## Survey of elastic constant C13 and bulk modulus across crystals that contain aluminium

This section reports calculated elastic constant C13 and bulk modulus for 10 crystals that contain aluminium. All values come from RPBE calculations carried out in SIESTA.

| crystal | structure | C13 (GPa) | bulk modulus (GPa) |
|---|---|---|---|
| Al2O3 | R-3c | 102 | 221.94 |
| ScAlO3 | R3c | 82 | 169.18 |
| Sc3AlO6 | R3 | 96 | 168.86 |
| Al4CoPt | I422 | 68 | 117.22 |
| MgAlHC | P4/mmm | 41 | 113.64 |
| Al2PN | P3m1 | 54 | 103.26 |
| AlGaInP3 | P3m1 | 33 | 66.90 |
| Al3SbAs2 | P3m1 | 27 | 56.36 |
| Al2SbAs | P-4m2 | 38 | 53.72 |
| AlSb | wurtzite | 21 | 47.66 |

There is a general tendency for the elastic constant C13 to be higher where the bulk modulus is higher, although the pattern is not strict. An exception is ScAlO3 compared with Sc3AlO6: although the bulk modulus of ScAlO3 is higher (169.18 GPa against 168.86 GPa), its elastic constant C13 is lower (82 GPa against 96 GPa).

The bulk modulus ranges from 47.66 GPa for AlSb up to 221.94 GPa for Al2O3. Averaged over the 3 crystals that contain oxygen, the bulk modulus is 186.66 GPa. For the remaining crystals the average is 79.82 GPa.